**The density and mean nearest-neighbour distance of crystals of space group Imm2**

The following table gives calculated values for 13 crystals of space group Imm2: the density and mean nearest-neighbour distance, obtained with optB88-vdW in SIESTA 5.4.2. Of the listed quantities, the mean atomic mass is the one that does not depend on the calculations, since the formula determines it.

```
crystal     density (g/cm³)  mean nearest-neighbour distance (Å)  mean atomic mass (u)
TaCrN2                11.18                                 2.12                 65.24
La2GaPt2As             9.57                                 2.75                135.44
La2GaPd2As             7.48                                 2.75                105.88
Nb2AsP                 7.06                                 2.58                 72.93
La2GaNi2As             7.03                                 2.67                 89.98
ZrMoP2                 6.19                                 2.53                 62.28
TiSnAs2S2              4.97                                 2.56                 63.42
SnS                    4.87                                 2.93                 75.38
AlGa2Sb2As             4.76                                 2.61                 80.81
SiGe                   3.72                                 2.43                 50.36
InB3N4                 3.69                                 1.55                 25.41
B3SbN4                 3.25                                 1.51                 26.28
ScB3N4                 2.64                                 1.54                 16.68
```

The mean atomic mass mostly follows the mean nearest-neighbour distance: crystals with a larger mean nearest-neighbour distance generally show a higher mean atomic mass. Compare ZrMoP2 with TaCrN2: the mean nearest-neighbour distance is larger for ZrMoP2 (2.53 Å) than for TaCrN2 (2.12 Å), while the mean atomic mass of ZrMoP2 (62.28 u) is lower than that of TaCrN2 (65.24 u). This is an exception to the tendency. No crystal in the table has a mean nearest-neighbour distance above that of SnS, which is 2.93 Å, and none has one below that of B3SbN4, which is 1.51 Å.

These results do not tell us whether each crystal can actually be made. Some of them are known only from calculations.